Each row gives one of 6 crystals that contain nickel, with the transverse speed of sound and density calculated with PBEsol in VASP 6.6.1.

```
crystal,structure,transverse speed of sound (km/s),density (g/cm³)
HfNi2Sn,Heusler,2.2,11.6
NiPt3,Cu3Au type,2.3,19.1
Ta4NiPt,I422,2.4,16.6
NiCu,R-3m,3.0,9.4
Al2CoNi,Cmmm,3.5,6.2
CoNi,P4/mmm,3.6,9.4
```

Of the crystals listed, NiPt3 has the highest density, at 19.1 g/cm³, and Al2CoNi the lowest, at 6.2 g/cm³. The transverse speed of sound mostly falls as the density rises across the table. One exception is NiPt3. It has a higher density than HfNi2Sn, 19.1 g/cm³ against 11.6 g/cm³, but a higher transverse speed of sound, 2.3 km/s against 2.2 km/s.